## Point defects in crystals that contain tantalum: distance to the site's neighbours and density of states near the Fermi level

Below are the distance to the site's neighbours and density of states near the Fermi level of 13 point defects in crystals that contain tantalum. All values were calculated with LDA using Quantum ESPRESSO.

```
crystal,crystal structure,defect,mean distance to neighbours (Å),DOS within 0.4 eV of the Fermi level (states/eV per atom)
Ta3Nb2,C2/m,"Hf-doped, cell of 25 atoms",2.869,1.28
Li2ScTa,Pmm2,25% Zn,2.851,0.69
TaRe,Cmmm,"Hf-doped, cell of 32 atoms",2.753,0.52
TaFeS4,P-6m2,25% Br,2.605,0.37
TaS2,–,"25% In, sheet",2.553,0.35
TaNbC2,P-6m2,"Cl-doped, cell of 32 atoms",2.505,0.38
TaWN2,P-6m2,25% O,2.427,0.32
Ta2CN,Pmma,"H-doped, cell of 32 atoms",2.297,0.46
TaNbN2,P-3m1,16.7% O,2.270,0.33
Ta4NbC5,R-3m,25% Hf,2.264,0.29
ZrTa5C6,P-3m1,16.7% B,2.250,0.31
TiTaNbC3,I4mm,"W-doped, cell of 30 atoms",2.172,0.32
Na2TaZnO4,P-6m2,25% N,2.021,0.08
```

The density of states near the Fermi level ranges from 0.08 states/eV per atom for Na2TaZnO4 with 25% N up to 1.28 states/eV per atom for Hf-doped Ta3Nb2. On the whole, the distance to the site's neighbours follows the density of states near the Fermi level upward, although some crystals may not fit the trend. H-doped Ta2CN and TaS2 with 25% In go against this. The density of states near the Fermi level of H-doped Ta2CN is higher (0.46 states/eV per atom versus 0.35 states/eV per atom), but its distance to the site's neighbours, 2.297 Å, is smaller than the 2.553 Å of TaS2 with 25% In.